This table gives calculated substitution energy and change in volume per atom for 9 point defects in crystals that contain silicon. All values come from PET-OMat-S calculations that we run in UPET 0.3.1.

| crystal | crystal structure | defect | substitution energy (eV) | change in volume (%) |
|---|---|---|---|---|
| SiO2 | P6_322 | Ge-doped, cell of 36 atoms | 3.75 | 0.82 |
| SnSiO4 | Cmmm | Bi-doped, cell of 24 atoms | 3.24 | 3.93 |
| Pt2SiGe | Pmc2_1 | Cu-doped, cell of 32 atoms | 1.24 | −0.54 |
| SiGe | wurtzite | In-doped, cell of 36 atoms | 0.76 | 1.71 |
| Si2Ge | P3m1 | Al-doped, cell of 24 atoms | 0.59 | 1.41 |
| Cu2HgSiTe4 | I-42m | As-doped, cell of 32 atoms | 0.37 | −1.60 |
| Si5Sn | P-3m1 | B-doped, cell of 36 atoms | 0.18 | −2.26 |
| TaSiC2 | P3m1 | P-doped, cell of 36 atoms | 0.09 | 2.14 |
| Cr3Si | Pm-3n | Ti-doped, cell of 32 atoms | −0.20 | 1.31 |

For this set of crystals, knowing the change in volume per atom tells us little about the substitution energy. The change in volume per atom ranges from −2.26 % for B-doped Si5Sn up to 3.93 % for Bi-doped SnSiO4.

The defects are neutral, and their energies are for atoms exchanged with the pure elements.